The volume per atom and density of 9 crystals of space group C2/m have been calculated with PBEsol, using VASP 6.6.1. The results are collected in the following table.

| crystal | volume per atom (Å³) | density (g/cm³) |
|---|---|---|
| TaNb2W3 | 16.5 | 15.41 |
| InBi | 29.0 | 9.28 |
| AlIn2Cu3O6 | 12.4 | 6.08 |
| Se | 21.9 | 6.00 |
| Li2FeCoO4 | 7.9 | 5.03 |
| Al7GaAs8 | 18.2 | 4.90 |
| Li4NiPdAs4 | 17.0 | 4.80 |
| Si5Ge | 20.4 | 2.88 |
| CrAs4H12ICl2 | 19.1 | 2.44 |

The smallest volume per atom was calculated for Li2FeCoO4 and the largest for InBi, with values of 7.9 Å³ and 29.0 Å³ respectively. The values show no evident connection between the density and the volume per atom. The density of a crystal is given by its mean atomic mass over its volume per atom. If the mass is taken in u and the volume in Å³, multiplication by 1.6605 converts the result to g/cm³.